For 9 crystals that contain tantalum, the mean nearest-neighbour distance, shear modulus and Poisson's ratio were calculated with HISS using the unnamed plane-wave code. The results are collected in the following table.

| crystal | mean nearest-neighbour distance (Å) | shear modulus (GPa) | Poisson's ratio |
|---|---|---|---|
| TaV3C4 (Pm-3m) | 2.100 | 261.9 | 0.21 |
| TaW2Mo (Heusler) | 2.753 | 117.8 | 0.33 |
| TaPd (P4/nmm) | 2.679 | 97.8 | 0.32 |
| HfTa2SiC4 (P3m1) | 2.004 | 76.5 | 0.33 |
| ZrTa2SiC4 (P3m1) | 2.003 | 70.6 | 0.34 |
| TaNb (R-3m) | 2.819 | 70.2 | 0.35 |
| Ta5Nb (R-3m) | 2.806 | 69.9 | 0.35 |
| TaNb5 (F-43m) | 2.845 | 52.8 | 0.38 |
| TaPd (R-3m) | 2.827 | 52.0 | 0.39 |

As a rule, the crystals whose Poisson's ratio is higher are also those whose mean nearest-neighbour distance is larger. The tendency is not without exceptions. One departure from the trend concerns ZrTa2SiC4 and TaPd (P4/nmm). With a Poisson's ratio of 0.34, ZrTa2SiC4 lies above TaPd (P4/nmm) at 0.32, but its mean nearest-neighbour distance, 2.003 Å, is smaller than that of TaPd (P4/nmm), 2.679 Å. Of the crystals in the table, TaNb5 has the largest mean nearest-neighbour distance at 2.845 Å, and ZrTa2SiC4 the smallest at 2.003 Å.